## Mean nearest-neighbour distance and density of crystals of space group Cm that contain carbon

The table below lists mean nearest-neighbour distance and density for 17 crystals of space group Cm that contain carbon, calculated with r2SCAN in GPAW 26.7.0. The mean atomic mass is not a calculated result. It follows from the formula.

| crystal | mean atomic mass (u) | mean nearest-neighbour distance (Å) | density (g/cm³) |
|---|---|---|---|
| Si4GeSnC6 | 31.31 | 1.9081 | 4.51 |
| Si2Ge3SnC6 | 38.74 | 1.9333 | 5.33 |
| Si2GeC2 | 30.56 | 1.9525 | 4.11 |
| Ge5SnC6 | 46.16 | 1.9873 | 6.08 |
| Si4GeSn2C5 | 40.20 | 1.9939 | 4.93 |
| Si4GeSnPbC5 | 47.58 | 1.9987 | 5.70 |
| Si5Ge3PbC3 | 50.13 | 2.0672 | 4.96 |
| Si6GeSn2C3 | 42.88 | 2.0762 | 4.08 |
| Ti4TaW3C4 | 81.00 | 2.1003 | 10.51 |
| Nb3W3C5 | 80.94 | 2.1074 | 11.53 |
| Si5Ge4SnC2 | 47.81 | 2.1353 | 4.35 |
| Ta3W3C5 | 104.95 | 2.1587 | 15.34 |
| Ta2VW3C6 | 86.37 | 2.1824 | 13.54 |
| Ta4NbMoC6 | 82.06 | 2.1934 | 12.35 |
| Si4Ge5Sn2C | 60.41 | 2.2771 | 4.69 |
| Si6Ge3Sn2C | 52.99 | 2.2868 | 4.18 |
| Ge7Pb3C2 | 96.17 | 2.3018 | 7.04 |

Mean atomic mass and density tend to rise together: where mean atomic mass is higher, density is usually higher. Compare Si6Ge3Sn2C and Si2Ge3SnC6: Si6Ge3Sn2C has the higher mean atomic mass (52.99 u, 38.74 u), yet its density of 4.18 g/cm³ is lower than that of Si2Ge3SnC6, 5.33 g/cm³. With a volume per atom of 21.07 Å³ against 12.06 Å³, the atoms of Si6Ge3Sn2C take up more room than those of Si2Ge3SnC6. This more than compensates for their higher mass and makes Si6Ge3Sn2C the less dense crystal. Another exception: Si4Ge5Sn2C has a higher mean atomic mass than Ge5SnC6 (60.41 u versus 46.16 u), while its density is lower (4.69 g/cm³ versus 6.08 g/cm³). The lower density of Si4Ge5Sn2C comes from looser packing, not from lighter atoms. Its volume per atom is 21.39 Å³, compared with 12.61 Å³ for Ge5SnC6, while its atoms are the heavier ones. Density is highest for Ta3W3C5 (15.34 g/cm³) and lowest for Si6GeSn2C3 (4.08 g/cm³).